### Computed mean nearest-neighbour distance and minimum direct gap of crystals of three elements

The table below covers 13 crystals of three elements. Its columns give the mean nearest-neighbour distance and minimum direct gap. None of these values was measured. They come from r2SCAN-L calculations in VASP 6.6.1. The mean atomic mass is not a calculated result. It follows from the formula.

```
crystal     structure  mean atomic mass (u)  mean nearest-neighbour distance (Å)  minimum direct gap (eV)
ScNbO4           P2/c                  33.6                               1.9484                     3.61
ZnBeS2          I-42d                  34.6                               2.1706                     3.45
Mg2SeS           R-3m                  39.9                               2.6374                     3.20
Sr2SeS           R-3m                  71.6                               3.0526                     3.06
AsNO       I2_12_12_1                  35.0                               1.7587                     3.06
ScGaN2           R-3m                  35.7                               2.1731                     2.98
LaSc3N4         P-43m                  41.2                               2.1643                     2.23
CsScSe2          R-3m                  84.0                               2.9483                     2.21
Cu2SiS3        Cmc2_1                  41.9                               2.1713                     1.63
MgCdSe2         P-3m1                  73.7                               2.7867                     1.18
HfGaAu   half-Heusler                 148.4                               2.6992                     1.00
TiGaAu   half-Heusler                 104.9                               2.6301                     0.96
Cd3TeS2          P3m1                  88.2                               2.5977                     0.19
```

The largest mean nearest-neighbour distance belongs to Sr2SeS (3.0526 Å). The smallest mean nearest-neighbour distance belongs to AsNO (1.7587 Å). In most cases a larger mean nearest-neighbour distance goes with a higher mean atomic mass. The tendency does not always hold. For Sr2SeS the mean nearest-neighbour distance is 3.0526 Å, for TiGaAu it is 2.6301 Å. The mean atomic mass of Sr2SeS is 71.6 u, which is lower than the 104.9 u of TiGaAu. Compare Mg2SeS with Cu2SiS3 as well. For Mg2SeS, the mean nearest-neighbour distance is larger: 2.6374 Å against 2.1713 Å. The mean atomic mass of Mg2SeS is lower all the same, with 39.9 u against 41.9 u. Here is a pair with almost the same mean nearest-neighbour distance: Mg2SeS at 2.6374 Å, TiGaAu at 2.6301 Å. The mean atomic mass tells them apart. It is 39.9 u for Mg2SeS and 104.9 u for TiGaAu.